Crystals that contain manganese and their band gap on the k-point mesh and net spin moment per atom

Calculations with r2SCAN in VASP provide the band gap on the k-point mesh and net spin moment per atom of 11 crystals that contain manganese, which are given in the table below. The geometries entering these calculations come from an earlier relaxation with PBE+U. Zero stands for any gap under 0.1 eV. The column with the mean atomic mass requires no calculation, since it is determined by the formula alone.

| crystal | structure | gap on the k-point mesh (eV) | mean atomic mass (u) | net moment per atom (μB) |
|---|---|---|---|---|
| Ba2MnTl2O6 | I4/mmm | 0.0 | 75.85 | 0.00 |
| MnNi2O4 | spinel | 0.0 | 33.76 | 1.00 |
| MnTl2SiO5 | P4/nmm | 0.0 | 63.53 | 0.00 |
| KMn8O13 | R-3 | 0.0 | 31.21 | 1.41 |
| V4MnFeO12 | C2 | 0.4 | 28.14 | 0.50 |
| VMn3GeO7 | P6_3 | 0.5 | 33.36 | 0.00 |
| Rb2Mn2O3 | I2_13 | 0.7 | 46.97 | 0.00 |
| SrMnF5 | P2_12_12_1 | 1.4 | 33.94 | 0.57 |
| Li2MnRhF7 | Ima2 | 1.6 | 27.70 | 0.00 |
| RbK2MnF5 | P4/mbm | 1.8 | 34.84 | 0.56 |
| K4MnNi3F12 | R-3m | 2.6 | 30.77 | 0.05 |

Sorting the crystals by net spin moment per atom gives no recognizable order in the mean atomic mass.